Crystals that contain yttrium, calculated volume per atom, Poisson's ratio, elastic constant C12 and Debye temperature

The table below gives the volume per atom, Poisson's ratio, elastic constant C12 and Debye temperature of 8 crystals that contain yttrium, which I calculated with PBE in the unnamed code.

| crystal | structure | volume per atom (Å³) | Poisson's ratio | C12 (GPa) | elastic Debye temperature (K) |
|---|---|---|---|---|---|
| LaY | P3m1 | 34.740 | 0.240 | 22.76 | 195.0 |
| YPtSb | half-Heusler | 24.163 | 0.289 | 65.44 | 258.3 |
| Y5Si3Ge | P6_3/mcm | 23.429 | 0.264 | 65.31 | 336.8 |
| YCd4AsO4 | P4/mmm | 17.396 | 0.326 | 84.47 | 287.9 |
| Y3In2N5 | R-3m | 14.027 | 0.278 | 97.92 | 480.1 |
| YSc2GaN4 | R3m | 11.841 | 0.297 | 124.54 | 586.9 |
| YTiO3 | cubic perovskite | 11.719 | 0.362 | 114.55 | 488.9 |
| YAlO3 | R32 | 11.643 | 0.312 | 145.16 | 582.4 |

I see a general tendency for the elastic constant C12 to decrease as the volume per atom increases. YPtSb goes against this. Its volume per atom is larger than that of Y5Si3Ge (24.163 Å³ against 23.429 Å³), yet its elastic constant C12 is higher (65.44 GPa against 65.31 GPa). Averaged over the 3 crystals that contain oxygen, the volume per atom is 13.586 Å³. For the rest it is 21.640 Å³.